## Results for crystals with the rock-salt structure: mean nearest-neighbour distance and density

The following table summarises mean nearest-neighbour distance and density for 11 crystals with the rock-salt structure. The values were computed in ABINIT 10.8.3 at the PBE level. The column of mean atomic mass is derived from the chemical formula alone. Slightly larger volumes than measured, and thus slightly lower densities, are usually obtained with PBE.

```
crystal  mean atomic mass (u)  mean nearest-neighbour distance (Å)  density (g/cm³)
SiC                      20.0                                2.030            3.980
VN                       32.5                                2.059            6.178
NbN                      53.5                                2.211            8.209
MoN                      55.0                                2.169            8.949
AlSb                     74.4                                2.878            5.181
GeSe                     75.8                                2.831            5.547
HfC                      95.3                                2.325           12.577
CdSe                     95.7                                2.869            6.729
GeSb                     97.2                                2.914            6.526
SnTe                    123.2                                3.204            6.219
BaTe                    132.5                                3.541            4.953
```

Values of the mean nearest-neighbour distance range from 2.030 Å for SiC to 3.541 Å for BaTe. Crystals with a higher mean atomic mass tend to have a larger mean nearest-neighbour distance as well, though not without exceptions. An exception is seen for HfC and AlSb: HfC has the higher mean atomic mass of the two (95.3 u against 74.4 u), yet its mean nearest-neighbour distance is smaller (2.325 Å against 2.878 Å).